**Crystals of three elements: band gap, volume per atom and density**

Calculations with RPBE in GPAW 26.7.0 provided the band gap, volume per atom and density for the 14 crystals of three elements in the following table. Unlike the other columns, the mean atomic mass follows from the formula alone and was not calculated.

| crystal | band gap (eV) | volume per atom (Å³) | mean atomic mass (u) | density (g/cm³) |
|---|---|---|---|---|
| MgSiN2 (P3m1) | 1.344 | 11.405 | 20.10 | 2.9 |
| ZnCO3 (R-3c) | 3.531 | 10.192 | 25.08 | 4.1 |
| SiGe3O8 (Immm) | 1.656 | 9.559 | 31.16 | 5.4 |
| GeSiC2 (P4/mmm) | 0.000 | 9.669 | 31.18 | 5.4 |
| Si5PbC6 (P31m) | 2.026 | 11.808 | 34.97 | 4.9 |
| Al6CoPt (P-6m2) | 0.000 | 15.480 | 51.99 | 5.6 |
| Al2CoRu (P4/mmm) | 0.000 | 12.984 | 53.49 | 6.8 |
| Ga2AsP (P-4m2) | 0.667 | 23.187 | 61.34 | 4.4 |
| AlCuRu (half-Heusler) | 0.000 | 15.635 | 63.87 | 6.8 |
| AlGa2As3 (I-4m2) | 0.554 | 24.482 | 65.20 | 4.4 |
| Ge2TeS (P4/mmm) | 0.000 | 24.585 | 76.23 | 5.1 |
| Mg2PbSe3 (P-3m1) | 1.161 | 24.562 | 82.12 | 5.6 |
| Ga2SbAs (P3m1) | 0.000 | 27.781 | 84.03 | 5.0 |
| GeSn3Pb2 (Imm2) | 0.000 | 37.880 | 140.53 | 6.2 |

In general, a higher mean atomic mass goes with a larger volume per atom in this table, though not in every case. One case against the tendency: SiGe3O8, with a higher mean atomic mass than MgSiN2 (31.16 u against 20.10 u), has a volume per atom of 9.559 Å³, which is smaller than the 11.405 Å³ of MgSiN2. Among these crystals, the largest volume per atom belongs to GeSn3Pb2, at 37.880 Å³, and the smallest to SiGe3O8, at 9.559 Å³.